## Crystals of two elements: density of states near the Fermi level and Fermi velocity

Calculations with LDA, performed in Elk 10.4.9, yield the density of states near the Fermi level and Fermi velocity of the 13 crystals of two elements listed below. The geometries on which these values rest were obtained by relaxation with r2SCAN+D3(BJ). The mean atomic mass given in the table is not a result of the calculations but follows directly from the chemical formula.

```
crystal,DOS within 0.2 eV of the Fermi level (states/eV per atom),mean Fermi velocity (×10⁵ m/s),mean atomic mass (u)
HgBr (rock salt),0.58,6.4,140.2
WGe2 (I4/mmm),0.28,4.6,109.7
YI (P-3m1),1.45,2.0,107.9
CdSe (rock salt),0.35,4.2,95.7
CuTe (rock salt),0.50,9.4,95.6
LaCl (R-3m),1.75,1.1,87.2
YBr (P-3m1),1.38,2.0,84.4
NbSe2 (R3m),0.94,2.4,83.6
GaSe (rock salt),0.40,10.2,74.3
YCl (P-3m1),1.37,2.0,62.2
YCl (R-3m),1.77,0.9,62.2
YCl (CsCl type),0.49,6.9,62.2
NbO2 (R3m),0.76,2.3,41.6
```

Crystals with a higher Fermi velocity tend to have a lower density of states near the Fermi level. The tendency does not hold for CuTe and WGe2. With a Fermi velocity of 9.4 ×10⁵ m/s, CuTe exceeds WGe2 (4.6 ×10⁵ m/s), but the density of states near the Fermi level of CuTe, 0.50 states/eV per atom, is higher than that of WGe2, 0.28 states/eV per atom. The highest Fermi velocity in the table belongs to GaSe, with 10.2 ×10⁵ m/s, and the lowest to YCl (R-3m), with 0.9 ×10⁵ m/s.